The maximum gap near the Fermi level, distance to the site's neighbours and substitution energy in this table belong to 15 tin-doped crystals and result from calculations with r2SCAN+D3(BJ)-ATM in the unnamed code.

| crystal | crystal structure | defect | max. gap near the Fermi level (eV) | mean distance to neighbours (Å) | substitution energy (eV) |
|---|---|---|---|---|---|
| InSe | R3m | Sn-doped, cell of 28 atoms | 0.536 | 2.781 | 1.55 |
| Al5In2As4P3 | R3m | Sn-doped, cell of 42 atoms | 1.202 | 2.630 | 2.78 |
| AlCu2BS4 | I-4 | Sn-doped, cell of 32 atoms | 0.790 | 2.538 | 3.44 |
| RuP3 | P-1 | Sn-doped, cell of 48 atoms | 0.977 | 2.443 | 2.72 |
| VCu3S4 | P-43m | Sn-doped, cell of 32 atoms | 1.242 | 2.419 | 4.77 |
| Sc4In3N7 | C2/m | Sn-doped, cell of 28 atoms | 1.752 | 2.228 | 1.11 |
| Mg2TaN3 | C2/m | Sn-doped, cell of 36 atoms | 1.874 | 2.179 | 5.92 |
| GaInN2 | Cm | Sn-doped, cell of 36 atoms | 0.590 | 2.097 | 1.86 |
| GeO2 | Pbcn | Sn-doped, cell of 24 atoms | 2.697 | 2.022 | 0.26 |
| ZrO2 | P4_2/nmc | Sn-doped, cell of 48 atoms | 4.675 | 2.014 | 6.01 |
| Zn2PN3 | Cmc2_1 | Sn-doped, cell of 36 atoms | 2.627 | 2.007 | 5.01 |
| SrSiO3 | cubic perovskite | Sn-doped, cell of 40 atoms | 3.406 | 1.995 | 3.09 |
| Mg2GeO4 | spinel | Sn-doped, cell of 56 atoms | 3.908 | 1.953 | 0.68 |
| Na3VO4 | I-42m | Sn-doped, cell of 32 atoms | 3.872 | 1.952 | 7.26 |
| Sc2Ge2O7 | C2/m | Sn-doped, cell of 33 atoms | 4.720 | 1.938 | 1.05 |

Of all entries, Sn-doped Na3VO4 shows the highest substitution energy (7.26 eV) and Sn-doped GeO2 the lowest (0.26 eV). The maximum gap near the Fermi level goes up and down with no clear dependence on the substitution energy. Sn-doped Mg2TaN3 and Sn-doped ZrO2 have nearly the same substitution energy (5.92 eV and 6.01 eV) but clearly different maximum gaps near the Fermi level: 1.874 eV and 4.675 eV.